## Table of lattice parameter a and elastic constant C12 for crystals with the antifluorite structure

The table lists the lattice parameter a and elastic constant C12 of 7 crystals with the antifluorite structure, as calculated with MACE-MPA-0 in MACE. Unlike the other columns, the mean atomic mass is not calculated but taken from the formula.

| crystal | a (Å) | C12 (GPa) | mean atomic mass (u) |
|---|---|---|---|
| Al2Ru | 5.8746 | 111.5 | 52 |
| Co2P | 5.1451 | 120.1 | 50 |
| Ti2Ni | 5.7956 | 90.4 | 51 |
| Ir2P | 5.5499 | 149.1 | 138 |
| Rh2P | 5.5220 | 116.2 | 79 |
| Al2Cu | 5.7870 | 68.3 | 39 |
| Rh2As | 5.7128 | 129.5 | 94 |

Of all crystals listed, Ir2P has the highest elastic constant C12 (149.1 GPa), while Al2Cu has the lowest (68.3 GPa). The table shows a tendency for the elastic constant C12 to be higher in crystals whose mean atomic mass is higher. One exception concerns Al2Ru and Co2P. The mean atomic mass is higher for Al2Ru (52 u) than for Co2P (50 u), while the elastic constant C12 of Al2Ru, at 111.5 GPa, is lower than that of Co2P, at 120.1 GPa.